GPAW calculations with HSE06@PBE supplied the band gap, ionisation energy and electron affinity of the 18 films with (11-20) faces tabulated below. All structures were first relaxed with PBE.

```
crystal,crystal structure,film,band gap (eV),ionisation energy (eV),electron affinity (eV)
Al2InAs3(11-20),P3m1,6.2 Å,1.04,5.620,4.6
SiSnC2(11-20),R3m,10.0 Å,1.08,5.486,4.4
InAlN2(11-20),R3m,5.0 Å,1.43,5.753,4.3
B2SbAs(11-20),R3m,7.2 Å,1.07,5.284,4.2
Al2AsP(11-20),P3m1,5.9 Å,1.79,5.995,4.2
BeCdHgTe3(11-20),P3m1,8.9 Å,1.87,5.613,3.7
InP(11-20),wurtzite,8.4 Å,2.04,5.772,3.7
GaAlP2(11-20),R3m,3.9 Å,2.84,6.307,3.5
Al2GaP3(11-20),P3m1,3.9 Å,2.93,6.383,3.4
MgCdSe2(11-20),P3m1,4.3 Å,3.42,6.804,3.4
Y2Se2S(11-20),P-6m2,6.6 Å,1.36,4.219,2.9
MgSiO3(11-20),R-3,9.6 Å,5.28,8.062,2.8
Ca2Zn2SeS3(11-20),P3m1,6.3 Å,3.41,5.971,2.6
SnPbO2(11-20),R3m,3.8 Å,2.97,5.219,2.3
MgO(11-20),P6_3/mmc,7.0 Å,4.53,6.621,2.1
CsMgCl3(11-20),P6_3/mmc,11.2 Å,5.85,7.782,1.9
CaHCl(11-20),P6_3/mmc,3.8 Å,4.61,6.388,1.8
Y2SO2(11-20),P-3m1,7.6 Å,3.73,5.334,1.6
```

In most cases, a crystal whose band gap is larger also has a higher ionisation energy. Compared with Al2AsP(11-20), Y2SO2(11-20) has a larger band gap, 3.73 eV against 1.79 eV. Even so, its ionisation energy of 5.334 eV is lower than that of Al2AsP(11-20), 5.995 eV. A mean ionisation energy of 7.317 eV holds for the 4 crystals that contain magnesium. For the remaining crystals it is 5.667 eV.